# Minimum direct gap and formation energy for crystals of space group P6_3/mmc

The table lists the minimum direct gap and formation energy of 11 crystals of space group P6_3/mmc, calculated with PBE in Quantum ESPRESSO 7.5.

\begin{tabular}{lrr}
\hline
crystal & minimum direct gap (eV) & formation energy (eV/atom) \\
\hline
Ba3SrNb2O9 & 3.4 & -2.9100 \\
YScO3 & 3.3 & -3.5274 \\
AlInO3 & 2.5 & -2.2464 \\
Sc2Zn2O5 & 2.5 & -2.5105 \\
Zn2Al2O5 & 2.0 & -2.2001 \\
LiAgF2 & 2.0 & -1.9324 \\
ScBiO3 & 1.8 & -2.2814 \\
Na2O & 1.6 & -1.0356 \\
Zn2Ga2O5 & 1.0 & -1.5983 \\
Zn2In2O5 & 0.7 & -1.4302 \\
SrGa2P2 & 0.3 & -0.6771 \\
\hline
\end{tabular}

The largest minimum direct gap belongs to Ba3SrNb2O9 (3.4 eV), the smallest minimum direct gap to SrGa2P2 (0.3 eV). A higher formation energy tends to go with a smaller minimum direct gap. Zn2Al2O5 is an exception: its formation energy is higher than that of ScBiO3 (−2.2001 eV/atom against −2.2814 eV/atom), yet its minimum direct gap is larger (2.0 eV against 1.8 eV). The minimum direct gap falls at every step down the group: Zn2Al2O5 2.0 eV, Zn2Ga2O5 1.0 eV, Zn2In2O5 0.7 eV.